Distance to the site's neighbours, density of states near the Fermi level, maximum atomic spin moment and change in volume per atom for a set of point defects in crystals that contain nickel

This entry covers 7 point defects in crystals that contain nickel. Their distance to the site's neighbours, density of states near the Fermi level, maximum atomic spin moment and change in volume per atom were calculated with PBEsol, using VASP 6.6.1.

| crystal | crystal structure | defect | mean distance to neighbours (Å) | DOS within 0.4 eV of the Fermi level (states/eV per atom) | max. spin moment of an atom (μB) | change in volume (%) |
|---|---|---|---|---|---|---|
| FeCoNi | P3m1 | 25% Zn | 2.49 | 1.18 | 2.35 | 1.9 |
| Fe2Ni9Pt | P4/mmm | 11.1% Cu | 2.50 | 1.06 | 2.80 | 0.8 |
| CoNiPd | P3m1 | 11.1% Mn | 2.57 | 1.18 | 3.25 | 0.6 |
| Ni | fcc | Fe-doped, cell of 27 atoms | 2.44 | 1.39 | 2.74 | 0.3 |
| MnFe2Ni9 | P4/mmm | 5.56% Li | 2.47 | 0.83 | 3.21 | 0.1 |
| NiGe | Pnma | 25% Fe | 2.54 | 0.38 | 0.85 | -0.7 |
| NbAlNi2 | Heusler | Mn-doped, cell of 32 atoms | 2.57 | 0.72 | 3.39 | -1.0 |

Crystals with a larger change in volume per atom mostly have a higher density of states near the Fermi level as well. The tendency has exceptions. Fe2Ni9Pt with 11.1% Cu has a larger change in volume per atom than Fe-doped Ni, at 0.8 % against 0.3 %. Yet its density of states near the Fermi level is lower, at 1.06 states/eV per atom against 1.39 states/eV per atom. The highest density of states near the Fermi level here is 1.39 states/eV per atom, for Fe-doped Ni. The lowest is 0.38 states/eV per atom, for NiGe with 25% Fe.